**Calculated band gaps of crystals that contain rubidium**

The following table gives 9 crystals that contain rubidium together with their band gaps, as obtained from r2SCAN calculations run in the unnamed plane-wave code. Before these calculations, the structures had been relaxed with another method, PBE. Unlike the other columns, the mean atomic mass needs no calculation of this kind, since it is fixed by the formula.

```json
[
  {"crystal": "RbKLu2S4", "structure": "C2/m", "mean atomic mass (u)": 75, "band gap (eV)": 2.73},
  {"crystal": "RbKLa2S4", "structure": "C2/m", "mean atomic mass (u)": 66, "band gap (eV)": 3.03},
  {"crystal": "Rb2NiO2", "structure": "I4/mmm", "mean atomic mass (u)": 52, "band gap (eV)": 1.86},
  {"crystal": "Rb3KNi2O4", "structure": "Amm2", "mean atomic mass (u)": 48, "band gap (eV)": 1.82},
  {"crystal": "RbYMo2O6", "structure": "P4/mmm", "mean atomic mass (u)": 46, "band gap (eV)": 0.00},
  {"crystal": "Rb4CrPtF12", "structure": "R-3m", "mean atomic mass (u)": 45, "band gap (eV)": 0.00},
  {"crystal": "RbK3Ni2O4", "structure": "Amm2", "mean atomic mass (u)": 38, "band gap (eV)": 1.73},
  {"crystal": "RbYCr2O6", "structure": "P4/mmm", "mean atomic mass (u)": 37, "band gap (eV)": 0.00},
  {"crystal": "RbYV2O6", "structure": "P4/mmm", "mean atomic mass (u)": 37, "band gap (eV)": 0.00}
]
```

The mean band gap is 2.33 eV for the 4 crystals that contain potassium and 0.37 eV for all other crystals in the table. As a rule, though not without exceptions, the crystals whose band gap is larger also have a higher mean atomic mass. One exception is worth pointing out: RbK3Ni2O4 has a larger band gap than RbYMo2O6 (1.73 eV against 0.00 eV), but its mean atomic mass is lower, 38 u compared with 46 u.